Crystals that contain silver: density of states near the Fermi level, formation energy and mean nearest-neighbour distance

Below are the calculated density of states near the Fermi level, formation energy and mean nearest-neighbour distance of 13 crystals that contain silver. The calculations used PBE as implemented in VASP.

```json
[
  {"crystal": "InCu2Ag", "structure": "Pm", "DOS within 0.2 eV of the Fermi level (states/eV per atom)": 0.3, "formation energy (eV/atom)": 0.035, "mean nearest-neighbour distance (Å)": 2.686},
  {"crystal": "Al2NiAgSn2", "structure": "P-6m2", "DOS within 0.2 eV of the Fermi level (states/eV per atom)": 0.4, "formation energy (eV/atom)": 0.067, "mean nearest-neighbour distance (Å)": 2.650},
  {"crystal": "Ag2TeSe", "structure": "R-3m", "DOS within 0.2 eV of the Fermi level (states/eV per atom)": 0.5, "formation energy (eV/atom)": -0.014, "mean nearest-neighbour distance (Å)": 2.811},
  {"crystal": "Sc2AgSn", "structure": "F-43m", "DOS within 0.2 eV of the Fermi level (states/eV per atom)": 1.7, "formation energy (eV/atom)": -0.081, "mean nearest-neighbour distance (Å)": 3.053},
  {"crystal": "AlAgRhRu", "structure": "F-43m", "DOS within 0.2 eV of the Fermi level (states/eV per atom)": 1.2, "formation energy (eV/atom)": -0.040, "mean nearest-neighbour distance (Å)": 2.677},
  {"crystal": "AgAs3", "structure": "Cu3Au type", "DOS within 0.2 eV of the Fermi level (states/eV per atom)": 0.6, "formation energy (eV/atom)": 0.438, "mean nearest-neighbour distance (Å)": 3.019},
  {"crystal": "AlCo2Ag", "structure": "P-6m2", "DOS within 0.2 eV of the Fermi level (states/eV per atom)": 1.1, "formation energy (eV/atom)": 0.098, "mean nearest-neighbour distance (Å)": 2.527},
  {"crystal": "Mn2GaAg4Si", "structure": "R-3m", "DOS within 0.2 eV of the Fermi level (states/eV per atom)": 0.3, "formation energy (eV/atom)": 0.183, "mean nearest-neighbour distance (Å)": 2.759},
  {"crystal": "Mg2Ag5", "structure": "C2/m", "DOS within 0.2 eV of the Fermi level (states/eV per atom)": 0.3, "formation energy (eV/atom)": -0.181, "mean nearest-neighbour distance (Å)": 2.900},
  {"crystal": "AgPb3", "structure": "Cu3Au type", "DOS within 0.2 eV of the Fermi level (states/eV per atom)": 0.6, "formation energy (eV/atom)": 0.083, "mean nearest-neighbour distance (Å)": 3.427},
  {"crystal": "InAg2", "structure": "Amm2", "DOS within 0.2 eV of the Fermi level (states/eV per atom)": 0.3, "formation energy (eV/atom)": -0.015, "mean nearest-neighbour distance (Å)": 2.945},
  {"crystal": "InCuAgPd", "structure": "P3m1", "DOS within 0.2 eV of the Fermi level (states/eV per atom)": 0.3, "formation energy (eV/atom)": -0.004, "mean nearest-neighbour distance (Å)": 2.741},
  {"crystal": "AgRu3", "structure": "P4/mmm", "DOS within 0.2 eV of the Fermi level (states/eV per atom)": 1.3, "formation energy (eV/atom)": 0.360, "mean nearest-neighbour distance (Å)": 2.665}
]
```

No clear connection between mean nearest-neighbour distance and formation energy can be seen among these crystals. The mean nearest-neighbour distance ranges from 2.527 Å for AlCo2Ag to 3.427 Å for AgPb3.